Bulk modulus, volume per atom, Debye temperature and elastic constant C13 for a set of crystals of space group R3

This table covers 15 crystals of space group R3. Its columns show the bulk modulus, volume per atom, Debye temperature and elastic constant C13. Each value is the result of a calculation with MACE-MPA-0+D3(BJ), done in MACE.

| crystal | bulk modulus (GPa) | volume per atom (Å³) | elastic Debye temperature (K) | C13 (GPa) |
|---|---|---|---|---|
| CsCdP3O6 | 34 | 17.6 | 254 | 24 |
| CsLiNb2O6 | 49 | 17.6 | 294 | 16 |
| ScAl2GaO6 | 211 | 9.6 | 743 | 120 |
| Si3Ge3N8 | 224 | 10.5 | 764 | 116 |
| Li2SnTeO6 | 137 | 10.5 | 587 | 96 |
| LuScAl2O6 | 159 | 9.9 | 610 | 83 |
| GaBi3O6 | 91 | 14.7 | 192 | 63 |
| YScAl2O6 | 180 | 10.7 | 672 | 109 |
| Li2TaAsO6 | 90 | 10.4 | 445 | 17 |
| ScAlIn2O6 | 176 | 11.5 | 561 | 109 |
| MgZnSn2O6 | 159 | 11.5 | 478 | 96 |
| Li2TaSbO6 | 82 | 11.2 | 375 | 20 |
| RbLiNb2O6 | 38 | 16.1 | 305 | 16 |
| La2TiBiO6 | 88 | 16.0 | 277 | 69 |
| Sc2GaInO6 | 169 | 11.5 | 547 | 109 |

Si3Ge3N8 has the highest Debye temperature in the table, at 764 K. GaBi3O6 has the lowest, at 192 K. Crystals with a higher Debye temperature mostly have a higher bulk modulus as well. The rule is not strict, though. Not every crystal fits. RbLiNb2O6 has a higher Debye temperature than GaBi3O6, 305 K against 192 K. Yet its bulk modulus is lower, 38 GPa against 91 GPa. The 4 crystals that contain aluminium have a mean Debye temperature of 646 K. The others average 411 K. Calculations like these cannot tell whether every one of these crystals can actually be made. Some exist only on paper.